Calculations with r2SCAN in the unnamed code were carried out for 7 point defects in crystals that contain gold. The resulting maximum atomic spin moment and density of states near the Fermi level are summarized in the table.

```
crystal    crystal structure                                                                      defect  max. spin moment of an atom (μB)  DOS within 0.4 eV of the Fermi level (states/eV per atom)
Ta3Au                  Pm-3n                                                   V-doped, cell of 32 atoms                             1.484                                                       1.02
Co2AuSn                 Pmmm  Sn-on-Au antisite, +1% biaxial strain in the (100) plane, cell of 32 atoms                             1.496                                                       0.82
TiAu2                 I4/mmm                                                  Zn-doped, cell of 27 atoms                             0.549                                                       0.53
CeAuSn                P6_3mc                                                                      25% La                             1.024                                                       0.45
InAuPd2Sn               P3m1                                                  Fe-doped, cell of 30 atoms                             2.632                                                       0.42
NbAu2                 P6/mmm                                                   V-doped, cell of 27 atoms                             2.288                                                       0.40
AuSn               NiAs type                                                  Re-doped, cell of 32 atoms                             2.652                                                       0.37
```

Crystals with a higher density of states near the Fermi level tend to have a smaller maximum atomic spin moment. The tendency does not hold for V-doped Ta3Au and Zn-doped TiAu2. With a density of states near the Fermi level of 1.02 states/eV per atom, V-doped Ta3Au exceeds Zn-doped TiAu2 (0.53 states/eV per atom), but its maximum atomic spin moment, 1.484 μB, is larger than that of Zn-doped TiAu2, 0.549 μB. The density of states near the Fermi level is highest for V-doped Ta3Au (1.02 states/eV per atom) and lowest for Re-doped AuSn (0.37 states/eV per atom).